# Table of formation energy, minimum optical phonon frequency, maximum zone-centre phonon frequency without LO shift and mean nearest-neighbour distance for crystals of space group Amm2 that contain carbon

The table lists the formation energy, minimum optical phonon frequency, maximum zone-centre phonon frequency without LO shift and mean nearest-neighbour distance of 10 crystals of space group Amm2 that contain carbon. All values were calculated with PET-OMat-S in UPET.

| crystal | formation energy (eV/atom) | min. optical phonon at Γ (cm⁻¹) | max. phonon at Γ, no LO shift (cm⁻¹) | mean nearest-neighbour distance (Å) |
|---|---|---|---|---|
| Zr3HfCN3 | -1.63 | 120 | 602.8 | 2.2847 |
| HfTa3CN3 | -1.10 | 99 | 710.0 | 2.1982 |
| Ti6BC3 | -0.54 | 216 | 702.3 | 2.1648 |
| TaW2CN2 | -0.45 | 122 | 642.9 | 2.1992 |
| CsB2C6 | -0.09 | -49 | 1336.8 | 1.6536 |
| KB2C6 | -0.08 | -68 | 1330.6 | 1.6322 |
| RbB2C6 | -0.08 | -74 | 1335.3 | 1.6429 |
| Si2Ge3Sn2C | 0.33 | 35 | 601.1 | 2.2725 |
| Si2Ge3Pb2C | 0.33 | 15 | 883.5 | 2.2682 |
| Ru3CN2 | 0.66 | -152 | 690.8 | 1.9652 |

The mean nearest-neighbour distance and the maximum zone-centre phonon frequency without LO shift tend to move in opposite directions. This holds for most entries. Compare Si2Ge3Pb2C with Ru3CN2. Si2Ge3Pb2C has the larger mean nearest-neighbour distance of the two, 2.2682 Å against 1.9652 Å. Its maximum zone-centre phonon frequency without LO shift is still higher, 883.5 cm⁻¹ against 690.8 cm⁻¹. This pair is an exception. CsB2C6 and KB2C6 likewise contradict the tendency. Of the two, CsB2C6 has the larger mean nearest-neighbour distance (1.6536 Å versus 1.6322 Å). The maximum zone-centre phonon frequency without LO shift of CsB2C6 (1336.8 cm⁻¹) is still higher than that of KB2C6 (1330.6 cm⁻¹). In the table, a minus sign marks a frequency as imaginary. Any imaginary frequency means the structure is not stable as given.